Each of the 9 crystals with the spinel structure below is given with its maximum zone-centre phonon frequency without LO shift and lattice parameter a. These were calculated with PET-OMAD-S in UPET 0.3.1.

| crystal | max. phonon at Γ, no LO shift (cm⁻¹) | a (Å) |
|---|---|---|
| CaCo2Se4 | 281 | 10.500 |
| Na2MoO4 | 884 | 9.106 |
| ZnAl2Se4 | 374 | 10.552 |
| K2MoO4 | 874 | 9.889 |
| Zr2CuSe4 | 256 | 10.784 |
| Rb2MoO4 | 875 | 10.266 |
| Lu2ZnS4 | 349 | 10.682 |
| Au2MoO4 | 808 | 9.325 |
| Li2MoO4 | 897 | 8.393 |

Li2MoO4 has the highest maximum zone-centre phonon frequency without LO shift in the table, 897 cm⁻¹. Zr2CuSe4 has the lowest maximum zone-centre phonon frequency without LO shift, 256 cm⁻¹. The lattice parameter a and the maximum zone-centre phonon frequency without LO shift tend to run opposite. A larger lattice parameter a usually comes with a lower maximum zone-centre phonon frequency without LO shift.

Rb2MoO4 and Au2MoO4 go against this. The lattice parameter a of Rb2MoO4 is larger, 10.266 Å against 9.325 Å. Yet its maximum zone-centre phonon frequency without LO shift is higher, 875 cm⁻¹ against 808 cm⁻¹. The 5 crystals that contain molybdenum have a mean maximum zone-centre phonon frequency without LO shift of 868 cm⁻¹. The rest average 315 cm⁻¹.